**Exercise: comparing minimum direct gaps across crystals of three elements**

Let us work through a set of 7 crystals of three elements. Their minimum direct gaps were calculated with CP2K 2026.2 at the LDA level and are listed below. The structures used here were relaxed beforehand with r2SCAN. The mean atomic mass listed here follows from the formula and does not depend on the calculations.

```
crystal,minimum direct gap (eV),mean atomic mass (u)
Ge2TeSe (Cm),0.6,88
CdGeO3 (R-3),1.7,47
ZrSiC2 (P3m1),0.3,36
MnGeO3 (R-3),1.2,35
TiGeO4 (P-42_1m),1.3,31
Si5GeN8 (I-4),3.9,23
YB3O6 (Ibam),5.0,22
```

As a rule, a larger minimum direct gap tends to come with a lower mean atomic mass in this table, though not in every case. A departure from this is found for CdGeO3 and MnGeO3. Although the minimum direct gap of CdGeO3 is larger (1.7 eV versus 1.2 eV), its mean atomic mass is higher (47 u versus 35 u). If we sort by minimum direct gap, YB3O6 comes out on top with 5.0 eV and ZrSiC2 ends up last with 0.3 eV.